The table lists the maximum zone-centre phonon frequency without LO shift and elastic constant C33 of 10 crystals that contain sodium, calculated with PBEsol in VASP.

```
crystal,structure,"max. phonon at Γ, no LO shift (cm⁻¹)",C33 (GPa)
NaGaTe2,I-42d,213.20,17.79
KNaI2,R-3m,153.90,22.62
Na2Zn2SeC,P4mm,488.26,34.51
NaScCdHg,P4mm,176.69,49.74
NaFeAs,P4/nmm,313.37,57.29
NaTiAs,P4/nmm,303.33,57.98
NaCdCuTe2,P-4m2,235.63,65.73
NaCu3O2,R-3m,663.05,79.97
NaLi2LaP2,P-3m1,404.96,83.37
NaTaO3,P4/mbm,908.77,492.95
```

The extremes of maximum zone-centre phonon frequency without LO shift are 908.77 cm⁻¹ for NaTaO3 and 153.90 cm⁻¹ for KNaI2. Crystals with a higher maximum zone-centre phonon frequency without LO shift mostly have a higher elastic constant C33 as well. The tendency does not hold for Na2Zn2SeC and NaCdCuTe2. Although Na2Zn2SeC has the higher maximum zone-centre phonon frequency without LO shift, 488.26 cm⁻¹ against 235.63 cm⁻¹, its elastic constant C33 of 34.51 GPa is lower than the 65.73 GPa of NaCdCuTe2.